Table of calculated maximum atomic spin moment and gap between filled and empty levels for point defects in crystals that contain tin

Calculations with HSEsol in VASP were carried out for 8 point defects in crystals that contain tin. The table gives the resulting maximum atomic spin moment and gap between filled and empty levels. The geometries were taken from an earlier relaxation carried out with PBE+D3(BJ).

```
crystal     crystal structure                                                                defect  max. spin moment of an atom (μB)  gap between filled and empty levels (eV)
SnS2                   P6_3mc                                             P-doped, cell of 24 atoms                             0.279                                     0.422
PtSn3S8                  C2/m                                            Sb-doped, cell of 24 atoms                             0.250                                     0.000
SnSeS                    P3m1  Sb-doped, −1.2% biaxial strain in the (0001) plane, cell of 27 atoms                             0.215                                     0.107
Sn2SeS3                  P3m1    As-doped, +1% biaxial strain in the (0001) plane, cell of 24 atoms                             0.236                                     0.204
ZrSnO4                  P-3m1                                             P-doped, cell of 24 atoms                             0.305                                     0.000
SnSbPS6                    R3                                            Ga-doped, cell of 36 atoms                             0.058                                     0.058
ZrSn3S8                  C2/m                             S vacancy (site 1 of 4), cell of 23 atoms                             0.000                                     0.084
SnPb2I4Br2               P3m1                   Pb vacancy (next to 3 Br and 3 I), cell of 35 atoms                             0.217                                     0.000
```

No crystal in the table exceeds the maximum atomic spin moment of P-doped ZrSnO4, which is 0.305 μB, and none falls below that of the S vacancy in ZrSn3S8, which is 0.000 μB. In this table, the gap between filled and empty levels shows no clear dependence on the maximum atomic spin moment.